### Ionisation energy and minimum direct gap of films with (110) faces

We have now calculated the ionisation energy and minimum direct gap for 9 films with (110) faces, using rSCAN in GPAW, and the results are collected in the table. All geometries come from an earlier relaxation with r2SCAN.

| crystal | crystal structure | film | ionisation energy (eV) | minimum direct gap (eV) |
|---|---|---|---|---|
| AgGaS2(110) | I-42d | 12.0 Å | 6.3 | 2.047 |
| Al3As2P(110) | – | 12 Å, P at the surface | 5.7 | 1.911 |
| AlAs(110) | zinc blende | 12.2 Å | 5.7 | 1.937 |
| GaP(110) | zinc blende | 17.5 Å | 5.6 | 2.032 |
| HgSe(110) | zinc blende | 10.9 Å | 5.6 | 0.590 |
| NaLiSiH6(110) | F-43m | 5.0 Å | 5.2 | 2.742 |
| Al3SbAs2(110) | – | 12 Å, Sb at the surface | 5.0 | 1.226 |
| Al3As2N(110) | – | 12 Å, N at the surface | 4.8 | 0.219 |
| SnC(110) | zinc blende | 8.9 Å, H-capped | 4.7 | 2.073 |

At the top end of the ionisation energy column is AgGaS2(110) (6.3 eV), and at the bottom end is SnC(110) (4.7 eV). As far as this table goes, the minimum direct gap and the ionisation energy look unrelated.